This table covers 17 films with (11-20) faces. Their band gap, ionisation energy and surface energy were calculated with PBE using VASP 6.6.1.

| crystal | crystal structure | film | band gap (eV) | ionisation energy (eV) | surface energy (J/m²) |
|---|---|---|---|---|---|
| Li4BrCl3(11-20) | R-3m | 7.4 Å | 4.8 | 6.58 | 0.24 |
| ScAlO3(11-20) | R-3 | 7.6 Å | 3.4 | 6.33 | 1.40 |
| ScAgS2(11-20) | R3m | 3.8 Å | 2.0 | 5.86 | 0.34 |
| Mg4TeSe3(11-20) | R3m | 8.7 Å | 2.3 | 5.81 | 0.37 |
| Zn3TeSeS(11-20) | P3m1 | 4.1 Å | 2.5 | 5.78 | 0.17 |
| Zn3CdSe2S2(11-20) | P3m1 | 10.0 Å | 1.7 | 5.73 | 0.22 |
| CsGeBr3(11-20) | R3m | 16.0 Å | 2.0 | 5.57 | 0.04 |
| Cd5Se2S3(11-20) | R-3m | 4.0 Å | 1.1 | 5.37 | 0.31 |
| Al2GaSbAs2(11-20) | P3m1 | 6.3 Å | 0.2 | 5.09 | 0.59 |
| InCuSeS(11-20) | P3m1 | 6.0 Å | 0.4 | 5.01 | 0.26 |
| InBP2(11-20) | R3m | 7.4 Å | 0.6 | 4.97 | 0.08 |
| ZnPtAs2(11-20) | R3m | 4.1 Å | 0.6 | 4.85 | 0.25 |
| InCuO2(11-20) | P6_3/mmc | 6.7 Å | 0.3 | 4.76 | 0.77 |
| NaSbSeS(11-20) | R3m | 4.1 Å | 1.9 | 4.72 | 0.12 |
| ScTlS2(11-20) | P6_3/mmc | 5.7 Å | 1.4 | 4.42 | 0.55 |
| SnPb2SeS2(11-20) | P3m1 | 6.4 Å | 0.5 | 4.38 | 0.38 |
| K2Pb2SbP(11-20) | P3m1 | 6.7 Å | 0.5 | 3.45 | 0.27 |

Crystals with a higher ionisation energy tend to have a larger band gap as well. Against the trend, Al2GaSbAs2(11-20) combines a higher ionisation energy than ScTlS2(11-20) (5.09 eV versus 4.42 eV) with a smaller band gap (0.2 eV versus 1.4 eV). Averaged over the 3 crystals that contain antimony, the ionisation energy is 4.42 eV, against 5.39 eV for the rest.